Computed minimum direct gap and effective hole mass for a set of crystals that contain germanium

Here we look at 9 crystals that contain germanium. Their minimum direct gap and effective hole mass, as listed below, are results of calculations with LAK, performed in VASP. It should be mentioned that the crystal structures were taken from an earlier relaxation with PBE. We should point out that the mean atomic mass is simply obtained from the formula and was not calculated.

| crystal | structure | minimum direct gap (eV) | hole mass (mₑ) | mean atomic mass (u) |
|---|---|---|---|---|
| Ge2Sn2Te3Se | Cm | 0.59 | 0.193 | 105.6 |
| La3Ge2N3O4 | I-4m2 | 1.59 | 1.139 | 55.7 |
| HfSi2GeO8 | I-4m2 | 2.12 | 2.072 | 36.3 |
| ZrTi2GeO8 | Imm2 | 2.12 | 1.989 | 32.3 |
| Si3Ge3N8 | R-3m | 2.62 | 0.671 | 29.6 |
| HfAl2GeO6 | P4/mmm | 2.92 | 2.157 | 40.1 |
| ZrGeO4 | P2_1/c | 3.16 | 1.944 | 38.0 |
| SiGeO4 | P2_1/c | 3.73 | 1.349 | 27.5 |
| ZrSi2GeN4O2 | P1 | 4.05 | 3.021 | 30.8 |

The table suggests an inverse connection between minimum direct gap and mean atomic mass. Crystals with a larger minimum direct gap usually show a lower mean atomic mass. The trend does not hold for HfAl2GeO6 and ZrTi2GeO8. Although the minimum direct gap of HfAl2GeO6 is larger (2.92 eV compared with 2.12 eV), its mean atomic mass of 40.1 u is higher than the 32.3 u of ZrTi2GeO8.

Of the crystals in the table, 4 contain silicon. Their mean minimum direct gap is 3.13 eV, whereas the remaining crystals have a mean of 2.08 eV. Of the crystals in the table, ZrSi2GeN4O2 has the largest minimum direct gap, 4.05 eV, and Ge2Sn2Te3Se has the smallest, 0.59 eV.